This entry covers 12 crystals of three elements. Their shear modulus, elastic constant C12 and maximum zone-centre phonon frequency without LO shift were calculated with PET-MAD-S 1.6, using UPET.

\begin{tabular}{lrrrr}
\hline
crystal & structure & shear modulus (GPa) & C12 (GPa) & max. phonon at Γ, no LO shift (cm⁻¹) \\
\hline
ZnPbS2 & R-3m & 22.5 & 65 & 278 \\
NaAg3I4 & P-43m & 3.4 & 21 & 160 \\
Al3CuRu2 & P4/mmm & 101.9 & 124 & 391 \\
Ca2NF & P-3m1 & 29.4 & 48 & 530 \\
In3Sb2P & P3m1 & 22.1 & 32 & 298 \\
Ga5Sb4P & I-4 & 34.3 & 30 & 323 \\
YInN2 & P4/nmm & 105.1 & 56 & 605 \\
InCuAg2 & I-4m2 & 17.8 & 84 & 169 \\
Cs3Br2Cl & P-6m2 & 5.4 & 10 & 129 \\
Ta3NbC2 & P3m1 & 106.9 & 139 & 611 \\
TiSiO4 & F-43m & 25.2 & 101 & 1055 \\
KNaI2 & R-3m & 8.6 & 8 & 152 \\
\hline
\end{tabular}

In this table, the shear modulus tends to be higher where the maximum zone-centre phonon frequency without LO shift is higher. TiSiO4 and Al3CuRu2 do not fit the tendency. The maximum zone-centre phonon frequency without LO shift is 1055 cm⁻¹ for TiSiO4 and 391 cm⁻¹ for Al3CuRu2. The shear modulus is 25.2 GPa for TiSiO4 and 101.9 GPa for Al3CuRu2, so the shear modulus of TiSiO4 is lower. Ta3NbC2 has the highest shear modulus in the table, at 106.9 GPa. NaAg3I4 has the lowest, at 3.4 GPa.